Computed lattice parameter a, elastic constant C11 and refractive index for crystals with the rock-salt structure

We tabulate the lattice parameter a, elastic constant C11 and refractive index for 11 crystals with the rock-salt structure. Every entry was calculated. The method is PBEsol, and the program is VASP.

```
crystal  a (Å)  C11 (GPa)  long-wavelength refractive index
BeO      3.623      339.1                             1.922
AgBr     5.673       78.1                             2.550
LiBr     5.410       53.0                             1.890
RbCl     6.544       39.4                             1.547
KBr      6.556       37.0                             1.617
KH       5.604       32.2                             1.687
CsBr     7.200       30.1                             1.628
RbH      5.927       28.4                             1.720
RbI      7.300       27.4                             1.693
CsH      6.259       26.5                             1.816
CsI      7.646       24.9                             1.694
```

CsI has the largest lattice parameter a in the table, at 7.646 Å. BeO has the smallest, at 3.623 Å. The elastic constant C11 mostly falls as the lattice parameter a grows. A few crystals may break this pattern. KBr and RbH go against this tendency. KBr has the larger lattice parameter a, 6.556 Å against 5.927 Å. Yet its elastic constant C11 is higher, 37.0 GPa against 28.4 GPa. CsBr and CsH likewise go against the tendency. The lattice parameter a of CsBr (7.200 Å) is larger than that of CsH (6.259 Å). Even so, the elastic constant C11 of CsBr (30.1 GPa) is higher than that of CsH (26.5 GPa).